Calculations with PW91, carried out in VASP, give the band gaps of the 13 crystals of space group C2/m that contain oxygen listed below. Relaxed structures were taken from a prior step with PBEsol. The mean atomic mass follows from the chemical formula alone and is not a result of the calculations.

```
crystal     band gap (eV)  mean atomic mass (u)
Ba2CaB2O6             4.2                 39.30
Sc2O3                 3.9                 27.58
Ba2LaNbO6             3.1                 60.25
SnSiO4                2.7                 35.13
HfTiO4                2.7                 48.39
HfCdO3                2.6                 67.78
SiGe3O8               2.3                 31.16
SnCO4                 1.5                 32.45
CdSnO3                0.9                 55.82
InSbOF5               0.5                 43.45
Ti3VO8                0.0                 26.88
Co3Pd2PtO6            0.0                 56.73
Hf3VO8                0.0                 59.53
```

Within this set, the band gap and the mean atomic mass do not follow each other in any clear way.